**Calculated surface energy and band gap of films that contain lead**

Using the unnamed code at the r2SCAN level, we calculated the surface energy and band gap of 7 films that contain lead. The table summarizes the results.

| crystal | crystal structure | film | surface energy (J/m²) | band gap (eV) |
|---|---|---|---|---|
| YPb3(111) | Cu3Au type | 8.5 Å | 0.399 | 0.000 |
| La3Pb7(010) | Cmmm | 13.0 Å | 0.652 | 0.000 |
| PbSe2(100) | I4/mcm | 12.8 Å | 0.377 | 0.282 |
| MgSn2Pb2Se5(100) | Imm2 | 8.3 Å | 0.277 | 1.256 |
| Pb2SeS(110) | P4mm | 12.3 Å | 0.187 | 1.591 |
| WPbO4(001) | I4_1/a | 14.9 Å | 0.360 | 3.563 |
| PbSeO3(001) | P2_1/m | 6.4 Å | 0.157 | 4.194 |

Crystals with a higher surface energy tend to have a smaller band gap. Compared with MgSn2Pb2Se5(100), WPbO4(001) has a higher surface energy, 0.360 J/m² against 0.277 J/m², and nevertheless a larger band gap, 3.563 eV against 1.256 eV. Among these crystals, the surface energy of La3Pb7(010) is highest, at 0.652 J/m². That of PbSeO3(001) is lowest, at 0.157 J/m². For the 4 crystals that contain selenium, the surface energy averages 0.249 J/m², compared with 0.470 J/m² for the rest.